## Calculated density and volume per atom of crystals of space group P4/nmm

The 15 crystals of space group P4/nmm in the table below are compared by their density and volume per atom, which were computed with VASP at the PBEsol level. While the other values come from the calculations, the mean atomic mass is fixed by the formula of each crystal.

```
crystal  mean atomic mass (u)  density (g/cm³)  volume per atom (Å³)
SrSnP                    79.1             4.74                 27.72
LaRuPO                   71.7             7.05                 16.89
EuCuTeF                  90.5             7.59                 19.80
TiNi                     53.3             6.74                 13.13
BeCl                     22.2             2.33                 15.86
InBi                    161.9             9.20                 29.21
CaClF                    31.5             3.13                 16.69
BaMgPF                   52.9             4.03                 21.78
AgPbSeF                 103.3             8.77                 19.55
NaScTe2                  80.8             4.79                 27.98
PbO                     111.6             9.24                 20.05
NiO                      37.3             6.25                  9.93
LuIO                    106.0             7.79                 22.58
BaMgAsF                  63.9             4.65                 22.82
P                        31.0             2.96                 17.38
```

In most cases, the crystals with a higher density are also the ones whose mean atomic mass is higher, so the two properties tend to rise together. One exception can be seen when comparing TiNi with SrSnP. Although TiNi has the higher density (6.74 g/cm³ against 4.74 g/cm³), its mean atomic mass of 53.3 u is lower than that of SrSnP, which is 79.1 u. Although the atoms of SrSnP are heavier, it is the less dense of the two. This is because they take up more room, with a volume per atom of 27.72 Å³ compared with 13.13 Å³ for TiNi, and density is the mean atomic mass divided by the volume per atom. The 4 crystals that contain oxygen have a mean density of 7.58 g/cm³, compared with 5.36 g/cm³ for the rest. At 9.24 g/cm³, the density of PbO is the highest in the table, whereas BeCl has the lowest density, with 2.33 g/cm³.